Minimum direct gaps of crystals of two elements

For 8 crystals of two elements, the minimum direct gaps were computed at the WC level with FLEUR MaX-R8.1. The results are collected in the table. Prior to these calculations, all structures were relaxed using r2SCAN. The column of mean atomic masses is taken from the formulas and does not stem from the calculations.

```
crystal,structure,mean atomic mass (u),minimum direct gap (eV)
CaH2,Pnma,14,3.59
AlN,rock salt,20,5.78
SrO2,Cmcm,40,2.98
GaS,Pnnm,51,2.00
HfO2,P4_2/nmc,70,4.67
ZnSe,P4_2/mnm,72,1.28
MgTe2,Pa-3,93,1.11
CoSb3,Im-3,106,0.18
```

The mean atomic mass is mostly lower where the minimum direct gap is larger. Against this trend, the mean atomic mass of HfO2 (70 u) is higher than that of SrO2 (40 u), even though the minimum direct gap of HfO2 (4.67 eV) is larger than that of SrO2 (2.98 eV). Among the crystals listed, AlN has the largest minimum direct gap, at 5.78 eV, and CoSb3 the smallest, at 0.18 eV.